## Values of elastic constant C12 and mean nearest-neighbour distance for crystals of space group R3 that contain oxygen

Each of the 8 crystals of space group R3 that contain oxygen below is given with its elastic constant C12 and mean nearest-neighbour distance. These were calculated with MACE-MPA-0+D3(BJ) in MACE.

| crystal | C12 (GPa) | mean nearest-neighbour distance (Å) |
|---|---|---|
| LuAl3O6 | 166.2 | 1.9012 |
| HfZnCdGeO6 | 151.2 | 1.9738 |
| YSc2AlO6 | 144.0 | 1.9949 |
| Mg3ZnSi2Sn2O12 | 133.9 | 1.8892 |
| LiTaNbAgO6 | 93.0 | 1.9878 |
| LaGaB2O6 | 68.9 | 1.5492 |
| CsLiNb2O6 | 63.7 | 2.0309 |
| Li2TiTeO6 | 60.8 | 1.9294 |

Sorting these crystals by elastic constant C12 gives no clear order in mean nearest-neighbour distance. At 2.0309 Å, the mean nearest-neighbour distance of CsLiNb2O6 is the largest here. The mean nearest-neighbour distance of LaGaB2O6, 1.5492 Å, is the smallest.